Each row is one of 12 crystals of four elements, and the columns give its density, shear modulus and transverse speed of sound as calculated with SevenNet-l3i5 using SevenNet 0.13.0.

```
crystal      structure  density (g/cm³)  shear modulus (GPa)  transverse speed of sound (km/s)
ZrHfSiN3          P3m1             8.87               106.22                               3.5
TaAlPb2O6         Pmm2             9.48                94.79                               3.2
Lu3Al4InO12         R3             7.51                92.36                               3.5
La3TiAl2O9      P4/mmm             6.35                90.81                               3.8
Ba2TiPbO6       P4/mmm             7.02                77.80                               3.3
BaZr2PbO6         Amm2             6.74                62.63                               3.0
LaScSi2O7           C2             4.06                55.52                               3.7
La2TiZnO6        Fm-3m             6.50                53.66                               2.9
Mn2SeSO8          Amm2             3.63                27.81                               2.8
AlGa4SbAs4       I-4m2             4.85                27.40                               2.4
CdSnSeS            R3m             5.84                18.34                               1.8
CdCu2SnTe4        Ama2             5.82                14.08                               1.6
```

The density ranges from 3.63 g/cm³ for Mn2SeSO8 up to 9.48 g/cm³ for TaAlPb2O6. There is a clear tendency in the table. Crystals whose shear modulus is higher usually have a density that is higher. One pair that goes against it is LaScSi2O7 (shear modulus 55.52 GPa, density 4.06 g/cm³) and CdSnSeS (shear modulus 18.34 GPa, density 5.84 g/cm³). LaScSi2O7 has the higher shear modulus, yet its density is lower. Mean density: 7.75 g/cm³ for the 3 crystals that contain lead, 5.94 g/cm³ for all others.